## Formation energy, mean nearest-neighbour distance and density: results for crystals that contain indium

Below are 9 crystals that contain indium with their formation energy, mean nearest-neighbour distance and density. We computed them with PET-OMat-S, using UPET.

| crystal | formation energy (eV/atom) | mean nearest-neighbour distance (Å) | density (g/cm³) |
|---|---|---|---|
| Al2GaInN4 (Ama2) | -0.8105 | 1.944 | 5.05 |
| In2SbAs (Ima2) | -0.1555 | 2.736 | 5.35 |
| In2NiAu (C2/m) | -0.1515 | 2.688 | 9.89 |
| Ga5InSb5As (Cm) | -0.1478 | 2.644 | 5.30 |
| Al4InSb5 (Cm) | -0.1337 | 2.711 | 4.40 |
| In4Ni6CuPd (Pmm2) | -0.0390 | 2.519 | 8.28 |
| GaIn6As2P5 (I4mm) | 0.0016 | 2.639 | 5.74 |
| InNi4Bi (F-43m) | 0.0966 | 2.645 | 10.36 |
| InNi3Au3Sn (Pmm2) | 0.1367 | 2.562 | 11.84 |

The formation energy and the density mostly go together: a higher formation energy usually means a higher density. The trend fails for Al4InSb5 and In2SbAs. Al4InSb5 has the higher formation energy of the two, -0.1337 eV/atom against -0.1555 eV/atom. Still, its density is lower, at 4.40 g/cm³ against 5.35 g/cm³. Across the table, the formation energy ranges from -0.8105 eV/atom for Al2GaInN4 to 0.1367 eV/atom for InNi3Au3Sn.

These calculations do not show whether all of these crystals can be made. Some exist only on paper.